# On the distance to the site's neighbours, change in volume per atom and substitution energy of arsenic-doped crystals

Collected below are the distance to the site's neighbours, change in volume per atom and substitution energy of 13 arsenic-doped crystals, obtained from r2SCAN+rVV10 calculations carried out with the unnamed plane-wave code.

```
crystal     crystal structure                      defect  mean distance to neighbours (Å)  change in volume (%)  substitution energy (eV)
LaAlO3                   R-3c  As-doped, cell of 40 atoms                             2.06                  3.58                     8.149
ZnAl2O4                spinel  As-doped, cell of 56 atoms                             2.11                  1.79                     7.482
PbTiO3                   P4mm  As-doped, cell of 30 atoms                             2.39                  9.38                     6.520
ZnS                    P6_3mc  As-doped, cell of 32 atoms                             2.56                  2.01                     4.285
Cu2ZnSnS4                 I-4  As-doped, cell of 32 atoms                             2.50                  2.49                     3.803
ZnO                  wurtzite  As-doped, cell of 48 atoms                             2.07                  1.50                     3.541
CdSe                rock salt  As-doped, cell of 54 atoms                             2.79                 -0.11                     2.011
SnS2                   P6_3mc  As-doped, cell of 24 atoms                             2.52                 -1.13                     1.934
Ga2TeS2                I4_1md  As-doped, cell of 30 atoms                             2.44                 -0.74                     1.316
Bi3SbSe3               P2_1/m  As-doped, cell of 28 atoms                             2.91                  1.37                     0.810
WMoTe4                  P-6m2  As-doped, cell of 24 atoms                             2.52                 -2.05                     0.642
W3MoTe4Se4                 Pm  As-doped, cell of 24 atoms                             2.61                 -3.89                     0.621
Mo2Te3S                  P3m1  As-doped, cell of 24 atoms                             2.58                 -1.54                     0.328
```

A higher substitution energy generally goes along with a smaller distance to the site's neighbours in this table. A comparison of As-doped ZnS with As-doped Ga2TeS2 runs the other way. With 4.285 eV against 1.316 eV, the substitution energy of As-doped ZnS is higher, while its distance to the site's neighbours, 2.56 Å against 2.44 Å, is larger. Another departure concerns As-doped CdSe, whose substitution energy of 2.011 eV is higher than the 0.642 eV of As-doped WMoTe4. Even so, the distance to the site's neighbours of As-doped CdSe (2.79 Å) is larger than that of As-doped WMoTe4 (2.52 Å). Taken together, the 4 crystals that contain oxygen reach a mean distance to the site's neighbours of 2.16 Å. For the remaining crystals the mean is 2.60 Å. Defect energies in this section are for neutral defects, with atoms exchanged with the pure elements.